**Computed change in volume per atom and distance to the site's neighbours across a set of gallium-doped crystals that contain nitrogen**

For each of 8 gallium-doped crystals that contain nitrogen, the following table gives the change in volume per atom and distance to the site's neighbours as calculated with PBEsol in the unnamed code.

```
crystal     crystal structure                      defect  change in volume (%)  mean distance to neighbours (Å)
Sc3InN                  Pm-3m  Ga-doped, cell of 35 atoms                  -0.8                           3.0839
Ti2InN               P6_3/mmc  Ga-doped, cell of 32 atoms                  -1.2                           2.9701
YScIn2N4                 R-3m  Ga-doped, cell of 32 atoms                  -0.6                           2.2344
SiGe3Sn2N8                 Cm  Ga-doped, cell of 28 atoms                   0.4                           2.0619
Mg2InSbN4              Pmn2_1  Ga-doped, cell of 64 atoms                   0.1                           1.9785
Al6C3N2                  R-3m  Ga-doped, cell of 44 atoms                   0.2                           1.9309
MnSiN2                 Pna2_1  Ga-doped, cell of 32 atoms                   0.9                           1.9172
CuBC4N4                 P-43m  Ga-doped, cell of 40 atoms                  -0.4                           1.8686
```

In most cases, a larger change in volume per atom goes together with a smaller distance to the site's neighbours. One deviation concerns Ga-doped SiGe3Sn2N8 and Ga-doped CuBC4N4, where the change in volume per atom is larger for Ga-doped SiGe3Sn2N8 (0.4 %, compared with -0.4 % for Ga-doped CuBC4N4) but the distance to the site's neighbours of Ga-doped SiGe3Sn2N8 (2.0619 Å) is larger than that of Ga-doped CuBC4N4 (1.8686 Å). At the upper end of the range of change in volume per atom lies Ga-doped MnSiN2 with 0.9 %, and at the lower end Ga-doped Ti2InN with -1.2 %. The 4 crystals that contain indium have a mean change in volume per atom of -0.6 %, compared with 0.3 % for the rest.